### Calculation results for crystals of space group P1, lattice parameter c, formation energy and lattice parameter b

The table lists the lattice parameter c, formation energy and lattice parameter b of 10 crystals of space group P1. All values were calculated with PBEsol+D3 in SIESTA.

```
crystal         c (Å)  formation energy (eV/atom)  b (Å)
Ga6AsP4N       6.5170                       -0.37   6.50
GaAg2BTeSe3    6.4348                       -0.17   6.05
Ga6Sb2As3P     7.0730                       -0.25   7.07
Al2In4SbAs3P2  7.2598                       -0.25   7.25
La2B4BrClO8    8.0829                       -2.93   6.59
GaAg2BTe3Se    6.8115                       -0.03   6.15
AlIn4SbAsP3    7.2854                       -0.23   7.27
AlIn4SbAs3P    7.3923                       -0.22   7.37
MgZn2CdO4      6.5386                       -1.77   6.53
Ga6Sb2AsP3     6.9752                       -0.26   6.97
```

No clear trend links the formation energy to the lattice parameter c in these crystals.